# Computed distance to the site's neighbours and change in volume per atom for point defects in crystals that contain oxygen

All values below are calculated results, not measurements: distance to the site's neighbours and change in volume per atom of 10 point defects in crystals that contain oxygen, obtained with MACE-MPA-0 using MACE 0.3.16.

| crystal | crystal structure | defect | mean distance to neighbours (Å) | change in volume (%) |
|---|---|---|---|---|
| TiCdAg2O4 | P-3m1 | Zr-doped, cell of 32 atoms | 2.15 | 2.8 |
| SiGeO4 | C2 | 12.5% Al | 1.75 | 1.7 |
| Mg2Sn3O8 | P6_3mc | Li-doped, cell of 26 atoms | 2.23 | 0.9 |
| CoPdO2 | R-3m | Cu-doped, cell of 28 atoms | 2.02 | 0.8 |
| LaSO | Cmce | 12.5% Cl | 2.77 | 0.8 |
| LaTaO4 | Cmc2_1 | F-doped, cell of 24 atoms | 2.21 | 0.6 |
| ZrO2 | P2_1/c | Hf-doped, cell of 24 atoms | 2.17 | -0.5 |
| GaInO3 | R3c | Al-doped, cell of 40 atoms | 1.98 | -0.9 |
| CrAgO2 | R-3m | Zn-doped, cell of 28 atoms | 1.94 | -1.3 |
| AlBiO3 | R3c | Ti-doped, cell of 40 atoms | 2.14 | -1.7 |

Of all entries, LaSO with 12.5% Cl has the largest distance to the site's neighbours, at 2.77 Å. SiGeO4 with 12.5% Al has the smallest, at 1.75 Å. I see no consistent connection between change in volume per atom and distance to the site's neighbours in these data.